**A table of linear thermal expansion coefficient at 300 K, entropy at 298 K and Young's modulus for crystals of space group Fd-3m**

Listed below are 6 crystals of space group Fd-3m with their linear thermal expansion coefficient at 300 K, entropy at 298 K and Young's modulus, each worked out in VASP with r2SCAN.

| crystal | linear thermal expansion at 300 K (×10⁻⁶/K) | entropy at 298 K (J/(K·mol of atoms)) | Young's modulus (GPa) |
|---|---|---|---|
| TaW | 5.3 | 35 | 213.25 |
| Nb | 6.1 | 34 | 133.68 |
| NbW | 5.5 | 32 | 199.85 |
| HfS2 | 8.9 | 30 | 81.57 |
| ZrS2 | 10.0 | 28 | 73.58 |
| TiS2 | 16.0 | 26 | 84.25 |

The Young's modulus and the linear thermal expansion coefficient at 300 K mostly pull in opposite directions here: a higher Young's modulus usually comes with a smaller linear thermal expansion coefficient at 300 K. Not all crystals follow this pattern. The Young's modulus is higher for TiS2 (84.25 GPa) than for HfS2 (81.57 GPa), whereas the linear thermal expansion coefficient at 300 K of TiS2 (16.0 ×10⁻⁶/K) is larger than that of HfS2 (8.9 ×10⁻⁶/K). The 3 crystals that contain sulfur have a mean Young's modulus of 79.80 GPa. The others average 182.26 GPa.